Data on surface energy, work function, density of states near the Fermi level and mean nearest-neighbour distance for films with (110) faces

The table lists the surface energy, work function, density of states near the Fermi level and mean nearest-neighbour distance of 19 films with (110) faces, calculated with PBEsol in VASP.

| crystal | crystal structure | film | surface energy (J/m²) | work function (eV) | DOS within 0.2 eV of the Fermi level (states/eV per atom) | mean nearest-neighbour distance (Å) |
|---|---|---|---|---|---|---|
| InP(110) | rock salt | 3.9 Å | 0.6 | 4.68 | 0.3 | 2.53 |
| LaC2(110) | I4/mmm | 16.5 Å | 0.6 | 2.49 | 0.3 | 1.74 |
| NiPtSi2(110) | P4mm | 9.2 Å | 0.9 | 4.92 | 0.2 | 2.34 |
| LaSb2(110) | Cmce | 8.9 Å | 0.9 | 3.61 | 0.7 | 3.01 |
| Al(110) | fcc | 5.6 Å | 1.1 | 4.15 | 0.4 | 2.78 |
| MgNi(110) | CsCl type | 12.8 Å | 1.3 | 3.98 | 0.5 | 2.57 |
| Al2Cu(110) | antifluorite | 8.1 Å | 1.5 | 4.67 | 0.5 | 2.49 |
| Al4Ni3(110) | C2/m | 10.8 Å | 1.7 | 4.34 | 0.5 | 2.36 |
| VNiP(110) | half-Heusler | 3.8 Å | 1.7 | 4.37 | 1.3 | 2.28 |
| AlCo2Rh(110) | Pmmm | 4.2 Å | 1.9 | 4.91 | 1.0 | 2.45 |
| MnCo2Ge(110) | Heusler | 4.0 Å | 2.2 | 4.63 | 1.1 | 2.39 |
| AlFe2Co(110) | P4/mmm | 5.7 Å | 2.4 | 4.74 | 1.1 | 2.39 |
| CoNi2Cu2(110) | I4/mmm | 7.0 Å | 2.4 | 4.83 | 1.0 | 2.41 |
| MnFeNi2(110) | Pmmm | 6.0 Å | 2.5 | 4.85 | 1.2 | 2.43 |
| TiFe(110) | CsCl type | 16.5 Å | 2.8 | 4.51 | 0.6 | 2.48 |
| Re2Si(110) | I4/mmm | 10.3 Å | 2.9 | 4.65 | 0.6 | 2.52 |
| TiMoN(110) | Imma | 7.4 Å | 2.9 | 3.49 | 0.7 | 1.98 |
| Rh(110) | fcc | 5.3 Å | 3.0 | 4.84 | 2.3 | 2.58 |
| Fe4Ni(110) | I4/m | 4.4 Å | 3.0 | 4.14 | 1.2 | 2.37 |

Knowing the mean nearest-neighbour distance of a crystal in this table says little about its work function. LaSb2(110) has the largest mean nearest-neighbour distance in the table at 3.01 Å, while LaC2(110) has the smallest at 1.74 Å.